## Crystals of three elements: mean nearest-neighbour distance, effective electron mass and band gap

This table covers 18 crystals of three elements and gives mean nearest-neighbour distance, effective electron mass and band gap for each. The values come from WC calculations run in SIESTA 5.4.2.

```
crystal	mean nearest-neighbour distance (Å)	electron mass (mₑ)	band gap (eV)
NaAuBr2 (R-3m)	2.89	0.235	0.840
Mg2Cd3Te5 (R3m)	2.81	0.100	1.127
Na2SnCl6 (Fm-3m)	2.67	0.366	1.786
Mg5ZnS6 (C2/m)	2.58	0.366	1.884
SrZrO3 (cubic perovskite)	2.24	0.477	3.211
SrHfO3 (cubic perovskite)	2.22	0.455	3.644
Al3InN4 (Pm-3m)	2.14	0.366	1.976
SrZnO2 (Cmcm)	2.12	0.302	2.159
ScIn3O6 (R3)	2.11	0.255	1.953
KNbO3 (P4mm)	2.11	0.376	1.419
SrTiO3 (cubic perovskite)	2.11	0.532	1.799
MgSnO3 (R-3)	2.07	0.268	2.365
HfTiO4 (P2_1/c)	1.97	0.949	2.124
KCu3O2 (R-3m)	1.95	1.366	1.250
WSnO5 (Pmn2_1)	1.90	0.603	0.790
AgReO4 (I4_1/a)	1.88	0.989	1.853
Ti2SnO6 (C222)	1.82	3.040	3.307
MgCO3 (R-3c)	1.46	1.201	4.896
```

Crystals with a larger effective electron mass tend to have a smaller mean nearest-neighbour distance. Exceptions exist. Take SrZrO3: its effective electron mass, 0.477 mₑ, is larger than that of MgSnO3, 0.268 mₑ. Yet its mean nearest-neighbour distance, 2.24 Å, is larger than that of MgSnO3, 2.07 Å. Split the table. The 3 crystals that contain titanium average 1.507 mₑ in effective electron mass, the remaining ones 0.515 mₑ.